**Crystals of space group P3m1: formation energy, mean nearest-neighbour distance and elastic constant C11**

UPET 0.3.1 was used with PET-MAD-S 1.6+D3(BJ) to calculate the formation energy, mean nearest-neighbour distance and elastic constant C11 of the 8 crystals of space group P3m1 tabulated below.

| crystal | formation energy (eV/atom) | mean nearest-neighbour distance (Å) | C11 (GPa) |
|---|---|---|---|
| MgGeN2 | -0.5983 | 1.8668 | 266.04 |
| AlGa2N3 | -1.0434 | 1.9117 | 392.00 |
| AlGa2P3 | -0.5857 | 2.3512 | 157.49 |
| AlGa2As3 | -0.4944 | 2.4413 | 130.28 |
| Ga3In5Se6S2 | -0.6853 | 2.5398 | 81.15 |
| AlCuTe2 | -0.3197 | 2.5575 | 85.61 |
| Sn3SeS5 | -0.5670 | 2.5890 | 125.97 |
| Mg3SbP | -0.6094 | 2.6853 | 88.70 |

Across the set, elastic constant C11 ranges from 81.15 GPa for Ga3In5Se6S2 to 392.00 GPa for AlGa2N3. As a rule, though not without exception, a larger mean nearest-neighbour distance is accompanied by a lower elastic constant C11 in this set. One counter-example is Sn3SeS5, whose mean nearest-neighbour distance of 2.5890 Å is larger than the 2.5398 Å of Ga3In5Se6S2. Even so, its elastic constant C11 is higher, at 125.97 GPa compared with 81.15 GPa. The entries AlGa2N3 392.00 GPa, AlGa2P3 157.49 GPa, AlGa2As3 130.28 GPa differ in a single element, taken from successive rows of one group. Going down the group, the elastic constant C11 decreases each time.